Results for crystals of space group Pmm2: Young's modulus, formation energy and Debye temperature

The table lists the Young's modulus, formation energy and Debye temperature of 6 crystals of space group Pmm2, calculated with PBE in VASP.

```
crystal       Young's modulus (GPa)  formation energy (eV/atom)  elastic Debye temperature (K)
VWC2                          473.6                      −0.136                         642.93
CaTi2PbO6                     101.2                      −2.745                         378.92
Al2In2SbAsP2                   80.9                      −0.288                         303.97
TaNb3P4                       272.5                      −1.012                         495.69
MgZn2HgSe4                     52.5                      −0.700                         216.69
Mg2Cd2TeSe3                    39.6                      −0.859                         196.58
```

No crystal in the table exceeds the formation energy of VWC2, which is −0.136 eV/atom. None falls below that of CaTi2PbO6, which is −2.745 eV/atom. Knowing the Young's modulus of a crystal in this table says little about its formation energy.